Calculations with r2SCAN in VASP 6.6.1 were carried out for 8 crystals of three elements, and the resulting elastic constant C12 and mean nearest-neighbour distance are collected below.

```
crystal,C12 (GPa),mean nearest-neighbour distance (Å)
MgGeAs2 (I-42d),44.3,2.4823
SrGa2P2 (P6_3/mmc),31.6,2.5696
Al3Ni4Pt (Im-3m),197.5,2.5056
SnNF (half-Heusler),52.8,2.2519
BeSnP2 (I-42d),53.5,2.2777
LaAlO3 (R-3c),244.7,2.0253
CuAsN2 (I-42d),138.8,1.8828
Mg4SiGe (P4/mmm),25.0,2.7438
```

A higher elastic constant C12 mostly goes with a smaller mean nearest-neighbour distance. An exception is seen for Al3Ni4Pt and SnNF: Al3Ni4Pt has the higher elastic constant C12 of the two (197.5 GPa against 52.8 GPa), yet its mean nearest-neighbour distance is larger (2.5056 Å against 2.2519 Å).